# Computed volume per atom and density for a set of crystals that contain sulfur

For 13 crystals that contain sulfur, the volume per atom and density were calculated with CHGNet 0.3.0 using the chgnet package. The results are given in the table below. Unlike the other columns, the mean atomic mass was derived from the chemical formula rather than from the calculations.

```json
[
  {"crystal": "MgS (P6_3mc)", "volume per atom (Å³)": 23.07, "mean atomic mass (u)": 28, "density (g/cm³)": 2.03},
  {"crystal": "Ti4FeS8 (C2/m)", "volume per atom (Å³)": 16.92, "mean atomic mass (u)": 39, "density (g/cm³)": 3.80},
  {"crystal": "ZnCr2S4 (spinel)", "volume per atom (Å³)": 18.00, "mean atomic mass (u)": 43, "density (g/cm³)": 3.92},
  {"crystal": "Co2NiS4 (spinel)", "volume per atom (Å³)": 14.50, "mean atomic mass (u)": 44, "density (g/cm³)": 4.99},
  {"crystal": "Ga2S3 (R-3c)", "volume per atom (Å³)": 19.18, "mean atomic mass (u)": 47, "density (g/cm³)": 4.08},
  {"crystal": "Cu2GeS3 (Cc)", "volume per atom (Å³)": 18.75, "mean atomic mass (u)": 49, "density (g/cm³)": 4.37},
  {"crystal": "Zn3SeS2 (Imm2)", "volume per atom (Å³)": 21.24, "mean atomic mass (u)": 57, "density (g/cm³)": 4.42},
  {"crystal": "Zn2CdSeS2 (I-4m2)", "volume per atom (Å³)": 23.35, "mean atomic mass (u)": 64, "density (g/cm³)": 4.58},
  {"crystal": "ZnCd3S4 (P-43m)", "volume per atom (Å³)": 24.67, "mean atomic mass (u)": 66, "density (g/cm³)": 4.47},
  {"crystal": "Sn3PbS4 (R-3m)", "volume per atom (Å³)": 25.53, "mean atomic mass (u)": 86, "density (g/cm³)": 5.62},
  {"crystal": "CdHgS2 (P3m1)", "volume per atom (Å³)": 26.62, "mean atomic mass (u)": 94, "density (g/cm³)": 5.88},
  {"crystal": "PtSnS (P2_13)", "volume per atom (Å³)": 20.15, "mean atomic mass (u)": 115, "density (g/cm³)": 9.50},
  {"crystal": "HgS (wurtzite)", "volume per atom (Å³)": 26.99, "mean atomic mass (u)": 116, "density (g/cm³)": 7.16}
]
```

When the crystals were compared pairwise, the one with the larger volume per atom usually also had the higher mean atomic mass. For MgS and Cu2GeS3, the relation was reversed: MgS had the larger volume per atom (23.07 Å³, compared with 18.75 Å³), yet its mean atomic mass (28 u) was lower than that of Cu2GeS3 (49 u). Another exception concerned Zn2CdSeS2 and PtSnS. The volume per atom of Zn2CdSeS2, 23.35 Å³, was larger than the 20.15 Å³ of PtSnS, whereas its mean atomic mass, 64 u, was lower than the 115 u found for PtSnS.